Calculated band gap and volume per atom of crystals that contain zinc

We calculated the band gap and volume per atom of 19 crystals that contain zinc using r2SCAN as implemented in GPAW, and the results are collected in the following table.

| crystal | band gap (eV) | volume per atom (Å³) |
|---|---|---|
| ZnCuS2 (P-4m2) | 0.00 | 18.4 |
| NaZnP (half-Heusler) | 1.06 | 18.7 |
| Ca2ZnAs2 (I4/mmm) | 0.54 | 28.1 |
| Zn3SnTe4 (P4/mmm) | 0.00 | 25.6 |
| ZnCd2Ge (F-43m) | 0.00 | 19.8 |
| ZnIn2Se2S2 (Cmm2) | 1.47 | 25.6 |
| Zn2Pb2As3P (C2) | 0.00 | 25.8 |
| SrCa3Zn2As4 (Amm2) | 0.63 | 29.2 |
| Mg3ZnCd2Te6 (P31m) | 1.86 | 33.2 |
| NaZnF3 (Pnma) | 4.59 | 11.6 |
| Zn2CdHg3Te6 (Cm) | 0.49 | 32.9 |
| ZnBeS2 (P-4m2) | 3.53 | 16.9 |
| NaZn2 (P6/mmm) | 0.00 | 18.5 |
| Zn2HgTe2Se (P3m1) | 0.54 | 28.6 |
| Zn4TeSeS2 (Cm) | 1.48 | 22.3 |
| ZnCu2PbSe4 (I-42m) | 0.00 | 23.9 |
| Mg2ZnCdTeSO2 (Pm) | 0.21 | 18.9 |
| ZnSnSe2 (P4/mmm) | 0.00 | 23.0 |
| Zn6P3IBr2 (P31m) | 0.60 | 24.8 |

Averaged over the 3 crystals that contain sodium, the band gap is 1.88 eV, compared with 0.71 eV for the others. The data do not reveal a clear dependence of the band gap on the volume per atom.